Below are 9 crystals of three elements with their density, band gap and volume per atom. All values are calculated: r2SCAN+rVV10, run in the unnamed plane-wave code.

| crystal | structure | density (g/cm³) | band gap (eV) | volume per atom (Å³) |
|---|---|---|---|---|
| ZrNbF6 | Fm-3m | 3.469 | 0.0 | 17.84 |
| GaAuSb | P4/nmm | 9.255 | 0.0 | 23.23 |
| Ir3SiO8 | Immm | 10.259 | 0.0 | 9.88 |
| Ti3Pb2O8 | C2/m | 6.435 | 1.9 | 13.62 |
| NiIrGe | P4/nmm | 13.746 | 0.0 | 13.03 |
| GeSn3O4 | I4mm | 6.266 | 0.3 | 16.32 |
| Ti3AlN4 | R-3m | 5.130 | 0.0 | 9.17 |
| Ta6AlNi | Pm-3 | 14.605 | 0.0 | 16.65 |
| TiMoSe4 | P-6m2 | 5.940 | 0.0 | 21.42 |

There is no obvious link between the band gap and the volume per atom in these data. The volume per atom is largest for GaAuSb, with 23.23 Å³, and smallest for Ti3AlN4, with 9.17 Å³.